Calculated outward shift of the neighbours, maximum shift of a host atom and defect formation energy of indium vacancies

r2SCAN calculations in VASP give the outward shift of the neighbours, maximum shift of a host atom and defect formation energy shown below for 12 indium vacancies.

```json
[
  {"crystal": "GaInAs2", "crystal structure": "R3m", "defect": "In vacancy, cell of 27 atoms", "mean outward shift of neighbours (Å)": -0.353, "max. shift of a host atom (Å)": 0.43, "defect formation energy (eV)": 3.443},
  {"crystal": "Al2In3As2P3", "crystal structure": "Cm", "defect": "In vacancy (site 1 of 3), cell of 29 atoms", "mean outward shift of neighbours (Å)": -0.274, "max. shift of a host atom (Å)": 0.39, "defect formation energy (eV)": 4.370},
  {"crystal": "AlIn7Sb2As6", "crystal structure": "Pm", "defect": "In vacancy (site 1 of 7), cell of 31 atoms", "mean outward shift of neighbours (Å)": -0.248, "max. shift of a host atom (Å)": 0.39, "defect formation energy (eV)": 3.533},
  {"crystal": "Zn2In2S5", "crystal structure": "–", "defect": "In vacancy (4-fold site), sheet, cell of 35 atoms", "mean outward shift of neighbours (Å)": -0.218, "max. shift of a host atom (Å)": 0.38, "defect formation energy (eV)": 1.988},
  {"crystal": "AlIn5As6", "crystal structure": "P3m1", "defect": "In vacancy (site 4 of 5), cell of 35 atoms", "mean outward shift of neighbours (Å)": -0.318, "max. shift of a host atom (Å)": 0.36, "defect formation energy (eV)": 3.777},
  {"crystal": "AlIn2N3", "crystal structure": "P3m1", "defect": "In vacancy (site 1 of 2), cell of 23 atoms", "mean outward shift of neighbours (Å)": 0.163, "max. shift of a host atom (Å)": 0.30, "defect formation energy (eV)": 6.340},
  {"crystal": "Sc2GaInO6", "crystal structure": "R3", "defect": "In vacancy, cell of 39 atoms", "mean outward shift of neighbours (Å)": 0.177, "max. shift of a host atom (Å)": 0.29, "defect formation energy (eV)": 8.260},
  {"crystal": "InN", "crystal structure": "wurtzite", "defect": "In vacancy, cell of 35 atoms", "mean outward shift of neighbours (Å)": 0.227, "max. shift of a host atom (Å)": 0.26, "defect formation energy (eV)": 6.451},
  {"crystal": "GaIn5P6", "crystal structure": "P3m1", "defect": "In vacancy (site 3 of 5), cell of 35 atoms", "mean outward shift of neighbours (Å)": -0.161, "max. shift of a host atom (Å)": 0.24, "defect formation energy (eV)": 4.574},
  {"crystal": "InAgS2", "crystal structure": "I-42d", "defect": "In vacancy, cell of 31 atoms", "mean outward shift of neighbours (Å)": -0.087, "max. shift of a host atom (Å)": 0.23, "defect formation energy (eV)": 4.766},
  {"crystal": "AlIn5N6", "crystal structure": "P3m1", "defect": "In vacancy (site 4 of 5), cell of 35 atoms", "mean outward shift of neighbours (Å)": 0.205, "max. shift of a host atom (Å)": 0.23, "defect formation energy (eV)": 6.410},
  {"crystal": "Al3In2Sb3P2", "crystal structure": "R3m", "defect": "In vacancy (next to 4 P), cell of 29 atoms", "mean outward shift of neighbours (Å)": -0.029, "max. shift of a host atom (Å)": 0.22, "defect formation energy (eV)": 4.085}
]
```

With 0.43 Å, the In vacancy in GaInAs2 tops the table in maximum shift of a host atom. At the bottom is the In vacancy in Al3In2Sb3P2, with 0.22 Å. Broadly, a crystal with a larger maximum shift of a host atom has a smaller outward shift of the neighbours. An exception: the In vacancy in InN has the larger maximum shift of a host atom (0.26 Å against 0.22 Å for the In vacancy in Al3In2Sb3P2) but a larger outward shift of the neighbours (0.227 Å against −0.029 Å). Averaged over the 4 crystals that contain arsenic, the maximum shift of a host atom is 0.39 Å. For the rest it is 0.27 Å.

All defects are neutral. Their energies refer to atoms exchanged with the pure elements.